The table below lists formation energy and mean nearest-neighbour distance for 8 crystals of space group Cmmm, all calculated with r2SCAN in VASP.

| crystal | formation energy (eV/atom) | mean nearest-neighbour distance (Å) |
|---|---|---|
| HfNb5N6 | −1.314 | 2.18 |
| HfNb2Pb3O9 | −2.414 | 2.19 |
| ZrHfTi2N4 | −1.939 | 2.20 |
| Ba3ZrNb2O9 | −3.320 | 2.22 |
| NaLiTa2S6 | −1.064 | 2.51 |
| WMoSi2Ge2 | −0.163 | 2.62 |
| LaCuPt4 | −0.788 | 2.70 |
| Zn6Te5Se | −0.264 | 2.74 |

There is a clear tendency in the table for a higher formation energy to come with a larger mean nearest-neighbour distance. The tendency does not hold for HfNb5N6 and Ba3ZrNb2O9. The formation energy is −1.314 eV/atom for HfNb5N6 and −3.320 eV/atom for Ba3ZrNb2O9, while the mean nearest-neighbour distance is 2.18 Å and 2.22 Å respectively, so the mean nearest-neighbour distance of HfNb5N6 is smaller.